The electron affinity and band gap of films with (110) faces

Below are calculated values for 8 films with (110) faces. The table gives the electron affinity and band gap, computed with LDA in CP2K. All structures come from an earlier relaxation with HSE06.

\begin{tabular}{lrrrr}
\hline
crystal & crystal structure & film & electron affinity (eV) & band gap (eV) \\
\hline
HC2N3(110) & Cmc2\_1 & 11.6 Å & 3.85 & 3.1 \\
Bi2SeO6(110) & Ccce & 10.7 Å & 4.29 & 2.6 \\
La2SeNF(110) & C2/m & 15.1 Å & 2.55 & 2.0 \\
SnO2(110) & Pbcn & 3.7 Å & 6.45 & 1.5 \\
MgHgTe2(110) & I-42d & 11.4 Å & 4.20 & 1.3 \\
HgZnTe2(110) & I-42d & 11.1 Å & 4.18 & 1.0 \\
GeSn4Te5(110) & I4 & 13.9 Å & 3.91 & 0.9 \\
GaAlSb2(110) & I-42d & 13.0 Å & 4.17 & 0.6 \\
\hline
\end{tabular}

At the top of the range in electron affinity is SnO2(110), with 6.45 eV. At the bottom is La2SeNF(110), with 2.55 eV. Across these crystals, the band gap says little about the electron affinity.